# Table of band gap and density: crystals that contain calcium

Listed below are 7 crystals that contain calcium with their band gap and density. All values were calculated with rev-vdW-DF2, using VASP.

```
crystal            band gap (eV)  density (g/cm³)
Ca2BrN (R-3m)              2.365             3.60
CaMnCo10 (P6/mmm)          0.000             7.38
CaO (rock salt)            3.623             3.39
CaCdSnO3 (P4mm)            0.159             5.41
Ca2TaBiO6 (Pmm2)           1.538             5.70
Ca2MgO3 (Immm)             4.148             3.40
CaZnSn2O4 (P4mm)           1.467             5.54
```

- A higher density tends to go with a smaller band gap, though not in every case.
- One exception: Ca2TaBiO6 has a higher density than CaCdSnO3, 5.70 g/cm³ against 5.41 g/cm³, but a larger band gap, 1.538 eV against 0.159 eV.
- At the top of the range in density stands CaMnCo10, with 7.38 g/cm³. At the bottom stands CaO, with 3.39 g/cm³.